Crystals that contain thallium: density and maximum atomic spin moment

The data set contains 6 crystals that contain thallium. For each, the density and maximum atomic spin moment were calculated with PBEsol, using VASP.

```
crystal     structure  density (g/cm³)  max. spin moment of an atom (μB)
Mn2TlS2        I4/mmm              7.3                              0.73
TlFeCo2       Heusler             11.9                              2.83
Mn3TlAuO8          Cm              7.8                              2.68
GdZnTl       P6_3/mmc             10.5                              6.88
Tl2FeGeTe4      I-42m              7.4                              3.12
Tl3Co        P4_2/mnm             12.4                              0.91
```

Within the present data, the maximum atomic spin moment gives little indication of the density.